Status of the density of states near the Fermi level and maximum atomic spin moment calculations for point defects in crystals that contain cobalt

I have now computed density of states near the Fermi level and maximum atomic spin moment for 12 point defects in crystals that contain cobalt with LDA, running VASP, and the results are collected in the following table. The starting point was a set of structures relaxed earlier with PBEsol.

| crystal | crystal structure | defect | DOS within 0.4 eV of the Fermi level (states/eV per atom) | max. spin moment of an atom (μB) |
|---|---|---|---|---|
| Ba3SrCo4O12 | Pm | 25% Fe | 0.40 | 1.9 |
| MnCo2Sn | Heusler | Fe-doped, cell of 32 atoms | 0.58 | 3.0 |
| GaCo | CsCl type | Sn-doped, cell of 32 atoms | 0.66 | 0.1 |
| CaCo2As2 | I4/mmm | 25% Cu | 0.67 | 0.7 |
| CoSi | CsCl type | Cu-doped, cell of 32 atoms | 0.77 | 0.3 |
| MnAlCo2 | Heusler | Fe-doped, cell of 32 atoms | 0.79 | 2.5 |
| Fe2Co3Cu3 | P4mm | 16.7% Zn | 0.96 | 2.5 |
| Co7Cu3 | Amm2 | 14.3% Ni | 1.03 | 1.5 |
| FeCo2Si | Heusler | Ru-doped, cell of 32 atoms | 1.21 | 2.5 |
| Co | fcc | Ca-doped, cell of 27 atoms | 1.22 | 1.6 |
| Co6Ru | C2/m | 16.7% Al | 1.45 | 1.2 |
| TaCo2 | cubic Laves | V-doped, cell of 24 atoms | 1.47 | 0.2 |

In this table, the density of states near the Fermi level and the maximum atomic spin moment show no clear connection. The density of states near the Fermi level ranges from 0.40 states/eV per atom for Ba3SrCo4O12 with 25% Fe to 1.47 states/eV per atom for V-doped TaCo2.